This table covers 12 crystals that contain palladium. The Young's modulus, volume per atom, density and Debye temperature shown for each were computed with r2SCAN, and the runs were done in VASP.

| crystal | structure | Young's modulus (GPa) | volume per atom (Å³) | density (g/cm³) | elastic Debye temperature (K) |
|---|---|---|---|---|---|
| ZrPdSi | Pnma | 246.91 | 16.43 | 7.6 | 467 |
| PdP2 | Pa-3 | 245.45 | 15.75 | 5.9 | 540 |
| NiPd | P4/mmm | 205.06 | 12.94 | 10.6 | 384 |
| TaPd | R-3m | 175.67 | 16.38 | 14.6 | 278 |
| ScPd3 | Cu3Au type | 173.83 | 15.77 | 9.6 | 348 |
| AlPd | CsCl type | 159.05 | 14.21 | 7.8 | 380 |
| PdSi | Pmmn | 158.89 | 14.23 | 7.8 | 379 |
| Hf3Pd5 | P4/mmm | 156.14 | 17.10 | 13.0 | 274 |
| PdS | P4_2/m | 97.79 | 17.37 | 6.6 | 301 |
| PdSi | CsCl type | 72.09 | 14.00 | 8.0 | 250 |
| PdSe2 | Pa-3 | 44.27 | 20.22 | 7.2 | 183 |
| K4NiPdAs4 | C2/m | 33.43 | 27.32 | 3.8 | 206 |

Crystals with a higher Debye temperature mostly have a higher Young's modulus as well, though the trend is not strict. One exception is PdSi (Pmmn), with a Debye temperature of 379 K and a Young's modulus of 158.89 GPa, compared with TaPd, with a Debye temperature of 278 K and a Young's modulus of 175.67 GPa. Its Debye temperature is higher, but its Young's modulus is lower. In this table, ZrPdSi has the highest Young's modulus, at 246.91 GPa, and K4NiPdAs4 the lowest, at 33.43 GPa.